The unnamed code was used with PBEsol for all entries. The table holds Debye temperature and mean nearest-neighbour distance. It covers 11 crystals of space group Immm.

```
crystal	elastic Debye temperature (K)	mean nearest-neighbour distance (Å)
Li2NiO2	599	1.8956
Sc2GaN3	743	2.1671
Sc2InN3	679	2.2215
AlRu3	495	2.5066
Hf2AlSi2	406	2.5457
Sc2AlSi2	589	2.5633
TaNbSi2	417	2.5807
VPt2	383	2.6734
HfSi2	410	2.6762
Mg2SnSe3	303	2.7467
Mg3Te2Se	314	2.8173
```

The Debye temperature and the mean nearest-neighbour distance tend to move in opposite directions. A higher Debye temperature usually comes with a smaller mean nearest-neighbour distance. Not every pair fits. TaNbSi2 has the higher Debye temperature, 417 K compared with 406 K for Hf2AlSi2. Its mean nearest-neighbour distance, 2.5807 Å, is larger than the 2.5457 Å of Hf2AlSi2. Li2NiO2 and Sc2AlSi2 are close in Debye temperature, with 599 K and 589 K. They differ clearly in mean nearest-neighbour distance. The values are 1.8956 Å and 2.5633 Å. The top value of the Debye temperature belongs to Sc2GaN3: 743 K. The bottom value belongs to Mg2SnSe3: 303 K. Averages help here. The 3 crystals that contain scandium reach a mean Debye temperature of 670 K. The rest give a mean of 416 K.